Here we compare 10 crystals of two elements by their densities of states at the Fermi level. The values are not measured but calculated, with PBE in FLEUR MaX-R8.1. The calculations use structures that had previously been relaxed with PBEsol. The mean atomic mass needs no calculation of this kind, since it follows from the formula alone.

\begin{tabular}{lrr}
\hline
crystal & mean atomic mass (u) & DOS at the Fermi level (states/eV per atom) \\
\hline
ScAs (rock salt) & 59.9 & 0.130 \\
PdSi (Pnma) & 67.3 & 0.230 \\
HfSi2 (Fddd) & 78.2 & 0.300 \\
ZrN (rock salt) & 52.6 & 0.337 \\
AuSi4 (Ccce) & 61.9 & 0.404 \\
Al3In (I4/mmm) & 48.9 & 0.449 \\
WPb2 (P6\_222) & 199.4 & 0.672 \\
CoSi (Pmmn) & 43.5 & 0.698 \\
MoS3 (ReO3 type) & 48.0 & 0.707 \\
LuSe (NiAs type) & 127.0 & 0.719 \\
\hline
\end{tabular}

The density of states at the Fermi level ranges from 0.130 states/eV per atom for ScAs to 0.719 states/eV per atom for LuSe. The mean atomic mass and the density of states at the Fermi level of these crystals do not appear to be related in any clear way. Al3In and MoS3 have nearly the same mean atomic mass (48.9 u and 48.0 u), but clearly different density of states at the Fermi level (0.449 states/eV per atom and 0.707 states/eV per atom).